Results of a calculation of net spin moments per atom for crystals of space group P-6m2

We calculated the net spin moments per atom of 8 crystals of space group P-6m2 with WC as implemented in SIESTA 5.4.2, and the table that follows reports the values obtained. The structures used here were not relaxed in the present calculations but had previously been relaxed with PBEsol. The mean atomic mass listed for each crystal follows from its formula alone and does not come from the calculations.

<table>
<tr><th>crystal</th><th>mean atomic mass (u)</th><th>net moment per atom (μB)</th></tr>
<tr><td>HfTiN2</td><td>63.6</td><td>0.2</td></tr>
<tr><td>Co3Ag</td><td>71.2</td><td>1.2</td></tr>
<tr><td>MnFeNi2</td><td>57.0</td><td>0.7</td></tr>
<tr><td>La2MoN2O2</td><td>62.0</td><td>0.1</td></tr>
<tr><td>TaMn6Al3As3</td><td>62.8</td><td>0.9</td></tr>
<tr><td>Fe2SiSn</td><td>64.6</td><td>0.6</td></tr>
<tr><td>Fe2SiGe</td><td>53.1</td><td>0.6</td></tr>
<tr><td>MnZnO2</td><td>38.1</td><td>1.2</td></tr>
</table>

In the present set, the net spin moment per atom varies without any clear dependence on the mean atomic mass. With mean atomic mass values of 63.6 u and 62.8 u, HfTiN2 and TaMn6Al3As3 are nearly equal in this respect, while their net spin moment per atom values, 0.2 μB and 0.9 μB, are clearly apart.